Computed values for point defects in crystals that contain manganese: density of states near the Fermi level and maximum atomic spin moment

The table covers 9 point defects in crystals that contain manganese. Its columns give the density of states near the Fermi level and maximum atomic spin moment, as calculated with PBE in GPAW.

| crystal | crystal structure | defect | DOS within 0.4 eV of the Fermi level (states/eV per atom) | max. spin moment of an atom (μB) |
|---|---|---|---|---|
| MnO | rock salt | Au-doped, cell of 32 atoms | 0.4 | 4.3 |
| LiMn2Se4 | spinel | Li-on-Mn antisite, cell of 28 atoms | 0.4 | 3.3 |
| MnPTe3 | – | Ge-doped, sheet, cell of 30 atoms | 0.5 | 3.8 |
| MnNiCu2As2 | P2_1/m | 12.5% Sb | 0.5 | 3.4 |
| MnS | rock salt | P-doped, cell of 32 atoms | 0.6 | 4.0 |
| MnZn | CsCl type | Mn vacancy, cell of 31 atoms | 0.6 | 3.5 |
| Mn2P | P-62m | 16.7% Se | 0.8 | 2.7 |
| Mn5Si3 | P6_3/mcm | 10% Co | 1.0 | 2.6 |
| Mn | fcc | Mn interstitial, cell of 28 atoms | 1.2 | 1.9 |

Of the crystals in the table, Au-doped MnO has the largest maximum atomic spin moment, at 4.3 μB. The Mn interstitial in Mn has the smallest, at 1.9 μB. Crystals with a larger maximum atomic spin moment mostly have a lower density of states near the Fermi level. Compare P-doped MnS and the Li-on-Mn antisite in LiMn2Se4. The maximum atomic spin moment is 4.0 μB for P-doped MnS and 3.3 μB for the Li-on-Mn antisite in LiMn2Se4. The density of states near the Fermi level is 0.6 states/eV per atom for P-doped MnS and 0.4 states/eV per atom for the Li-on-Mn antisite in LiMn2Se4. So P-doped MnS has the larger maximum atomic spin moment but the higher density of states near the Fermi level.